## Crystals of space group P4/mmm: elastic constant C11, c-axis Drude plasma energy, mean nearest-neighbour distance and c-axis product of resistivity and mean free path

Below are the elastic constant C11, c-axis Drude plasma energy, mean nearest-neighbour distance and c-axis product of resistivity and mean free path of 10 crystals of space group P4/mmm, each calculated with PBE using Quantum ESPRESSO 7.5.

```
crystal  C11 (GPa)  c-axis Drude plasma energy (eV)  mean nearest-neighbour distance (Å)  c-axis product of resistivity and mean free path (×10⁻¹⁶ Ω m²)
ZrHfN2      455.33                            8.848                               2.2826                                                             6.7
CuAu        197.78                            8.168                               2.7372                                                             9.0
AgAu        166.08                            8.146                               2.9255                                                            10.2
TiTaCN      525.00                            7.357                               2.1847                                                             7.0
Hf2CN       508.63                            6.637                               2.2978                                                            10.9
MnAl        281.99                            6.555                               2.6204                                                             7.8
Zr2CN       464.30                            6.262                               2.3230                                                            10.8
HfTiCN      523.83                            5.897                               2.2187                                                             9.9
Al2NiRh     239.61                            5.101                               2.5403                                                            10.0
Al2PtRh     199.79                            4.295                               2.6315                                                            24.0
```

Crystals with a larger mean nearest-neighbour distance mostly have a lower elastic constant C11, though not in every case. Hf2CN and ZrHfN2 do not fit the tendency. With 2.2978 Å against 2.2826 Å, Hf2CN has the larger mean nearest-neighbour distance, while its elastic constant C11 of 508.63 GPa is higher than the 455.33 GPa of ZrHfN2. For elastic constant C11, the range runs from 166.08 GPa for AgAu up to 525.00 GPa for TiTaCN. For the 5 entries that contain nitrogen, the mean elastic constant C11 comes to 495.42 GPa. For the others it is 217.05 GPa.